Calculated with PBE in the unnamed code, the band gap and elastic constant C12 of 10 crystals that contain germanium are collected in the table below.

\begin{tabular}{lrrr}
\hline
crystal & structure & band gap (eV) & C12 (GPa) \\
\hline
Mg2SiGeO6 & R3 & 4.417 & 134.30 \\
Ge3N4 & P6\_3/m & 1.822 & 143.44 \\
Si3Ge3N8 & R-3m & 1.661 & 123.40 \\
Ti2CdGeO6 & R3 & 1.366 & 107.97 \\
GeSnO4 & I4\_1/a & 0.957 & 159.16 \\
YScGe & I4/mmm & 0.000 & 50.78 \\
RuGe & CsCl type & 0.000 & 121.08 \\
Hf3Ge & Pm-3n & 0.000 & 57.78 \\
BaSrGe2O6 & P4/mmm & 0.000 & 97.37 \\
Si2Ge2SnC & P3m1 & 0.000 & 43.40 \\
\hline
\end{tabular}

In most pairs, the crystal with the higher elastic constant C12 also has the larger band gap. The tendency fails for GeSnO4 and Mg2SiGeO6. Although GeSnO4 has the higher elastic constant C12, 159.16 GPa against 134.30 GPa, its band gap of 0.957 eV is smaller than the 4.417 eV of Mg2SiGeO6. At 159.16 GPa, the elastic constant C12 of GeSnO4 is the highest in the set, and at 43.40 GPa, that of Si2Ge2SnC is the lowest.